### Computed maximum gap near the Fermi level and maximum atomic spin moment of selected point defects in crystals that contain aluminium

The following table gives calculated maximum gap near the Fermi level and maximum atomic spin moment for 8 point defects in crystals that contain aluminium. The calculations used PBE+D3 and were carried out with VASP 6.6.1. Structural relaxation was carried out separately, with PBEsol, before the properties were computed.

| crystal | crystal structure | defect | max. gap near the Fermi level (eV) | max. spin moment of an atom (μB) |
|---|---|---|---|---|
| KAlF4 | P4/mbm | K vacancy, cell of 23 atoms | 7.4 | 0.08 |
| Al5GaN6 | P31m | 6.67% Cd | 3.0 | 0.14 |
| Al4SnO8 | C2/m | Al vacancy (4-fold site), cell of 38 atoms | 3.0 | 0.45 |
| AlGaCl6 | – | Pb-doped, sheet, cell of 32 atoms | 2.6 | 0.21 |
| Al2SeS | – | Al vacancy (next to 1 Al and 3 Se), sheet, cell of 35 atoms | 1.7 | 0.07 |
| Al2CS | P3m1 | Sn-doped, cell of 36 atoms | 1.0 | 0.19 |
| AlIn3As3P | P3m1 | In vacancy (site 1 of 3), cell of 31 atoms | 0.3 | 0.25 |
| GaAlAs2 | P3m1 | Al-on-As antisite (next to 3 Al and 1 Ga), −0.8% biaxial strain in the (0001) plane, cell of 36 atoms | 0.2 | 0.01 |

Within the present data, the maximum atomic spin moment gives little indication of the maximum gap near the Fermi level. Of the crystals listed, the K vacancy in KAlF4 has the largest maximum gap near the Fermi level (7.4 eV) and the Al-on-As antisite in GaAlAs2 the smallest (0.2 eV).